Using UPET with PET-OMAD-S, I obtained mean nearest-neighbour distance and surface energy for 11 films that contain titanium. These are listed in the table.

```
crystal          crystal structure   film  mean nearest-neighbour distance (Å)  surface energy (J/m²)
TiO2(10-11)                 P3_121  3.9 Å                                1.863                   0.54
Ti2N(001)                 I4_1/amd  6.7 Å                                2.032                   1.89
TiTaCN(11-20)                  R3m  6.1 Å                                2.048                   3.31
Ti3CN2(001)                   Immm  4.5 Å                                2.063                   3.08
HfTiTaN3(11-20)               P3m1  4.6 Å                                2.097                   2.69
HfTiN2(010)                   Pmmn  6.6 Å                                2.118                   1.36
TiAlCu2(110)                  P4mm  4.1 Å                                2.470                   1.69
TiVSi3Ge(100)                   C2  6.3 Å                                2.498                   1.98
HfTiGe2(010)                P2_1/m  7.6 Å                                2.581                   1.66
TiOs(110)                CsCl type  6.5 Å                                2.607                   2.96
TiSi(100)                     Cmmm  7.2 Å                                2.626                   1.65
```

Of all the crystals, TiSi(100) has the largest mean nearest-neighbour distance, at 2.626 Å, and TiO2(10-11) has the smallest, at 1.863 Å. The mean nearest-neighbour distance and the surface energy do not appear to be related in any clear way here. I obtain almost equal mean nearest-neighbour distances for HfTiTaN3(11-20) and HfTiN2(010), 2.097 Å and 2.118 Å, yet a surface energy of 2.69 J/m² for HfTiTaN3(11-20) and 1.36 J/m² for HfTiN2(010).